Outward shift of the neighbours, maximum shift of a host atom and defect formation energy of palladium vacancies

The table that follows gathers 13 palladium vacancies together with their outward shift of the neighbours, maximum shift of a host atom and defect formation energy. The values are not measured but calculated, with PET-OMat-S as implemented in UPET 0.3.1.

```
crystal     crystal structure                                                                  defect  mean outward shift of neighbours (Å)  max. shift of a host atom (Å)  defect formation energy (eV)
NiPdGe                 Pmn2_1                              Pd vacancy (site 2 of 2), cell of 23 atoms                                -0.089                            0.3                           0.9
Fe4CoNi2Pd               Amm2                                            Pd vacancy, cell of 31 atoms                                -0.086                            0.2                           1.6
K2PdCl4                P4/mmm  Pd vacancy, +0.75% biaxial strain in the (001) plane, cell of 27 atoms                                 0.190                            0.2                           3.2
AuPd3Sn2                P-3m1                             Pd vacancy (14-fold site), cell of 35 atoms                                -0.029                            0.2                           0.7
HfPdSi                   Pnma                                            Pd vacancy, cell of 23 atoms                                -0.040                            0.1                           2.6
BaPd2As2               I4/mmm                                            Pd vacancy, cell of 24 atoms                                 0.098                            0.1                           0.7
MnPd2                    Pnma                              Pd vacancy (site 1 of 2), cell of 23 atoms                                -0.037                            0.1                           1.2
CoNi9Pd2               P4/mmm                                            Pd vacancy, cell of 47 atoms                                -0.075                            0.1                           1.6
NbCuPd6                P4/mmm                    Pd vacancy (next to 4 Nb and 8 Pd), cell of 31 atoms                                -0.056                            0.1                           1.7
PdTe2                    Pa-3                                            Pd vacancy, cell of 23 atoms                                -0.031                            0.1                           0.1
BaPd2             cubic Laves                                            Pd vacancy, cell of 23 atoms                                 0.042                            0.1                           1.4
FePd                NiAs type                                            Pd vacancy, cell of 35 atoms                                -0.040                            0.0                           1.8
ZrPd3              Cu3Au type                                            Pd vacancy, cell of 31 atoms                                -0.026                            0.0                           2.4
```

Between outward shift of the neighbours and maximum shift of a host atom the table shows no evident connection. No crystal in the table exceeds the Pd vacancy in K2PdCl4 in outward shift of the neighbours (0.190 Å), and none falls below the Pd vacancy in NiPdGe (-0.089 Å). Averaged over the 3 crystals that contain nickel, the outward shift of the neighbours is -0.083 Å. For the remaining crystals the mean is 0.007 Å. I treat all defects as neutral, and I give their energies for atoms exchanged with the pure elements.